Below are 11 crystals with the spinel structure. The elastic constant C11, lattice parameter a and shear modulus shown for them are PBEsol results from the unnamed code.

| crystal | C11 (GPa) | a (Å) | shear modulus (GPa) |
|---|---|---|---|
| Al2CuO4 | 232.2 | 8.0790 | 50.3 |
| Cr2CdSe4 | 98.7 | 10.6756 | 25.6 |
| ZnAl2O4 | 290.9 | 8.0908 | 103.7 |
| Cr2CdO4 | 230.3 | 8.5731 | 54.5 |
| ZnIn2S4 | 101.6 | 10.5827 | 30.5 |
| CaIn2O4 | 160.3 | 9.2670 | 39.1 |
| ZnGa2O4 | 256.9 | 8.3396 | 82.0 |
| MgRh2O4 | 234.8 | 8.5266 | 50.3 |
| TiFe2O4 | 260.2 | 8.3940 | 52.3 |
| MgTi2O4 | 241.3 | 8.4277 | 57.2 |
| MgCr2Se4 | 92.4 | 10.6078 | 24.1 |

Now compare the shear modulus with the elastic constant C11. Crystals whose shear modulus is higher mostly have a higher elastic constant C11 too. This is a tendency, not a strict rule. Cr2CdO4 and MgRh2O4 break the pattern. The shear modulus of Cr2CdO4 is higher: 54.5 GPa against 50.3 GPa. But its elastic constant C11 is lower: 230.3 GPa against 234.8 GPa. ZnAl2O4 has the highest shear modulus here, 103.7 GPa. MgCr2Se4 has the lowest, 24.1 GPa.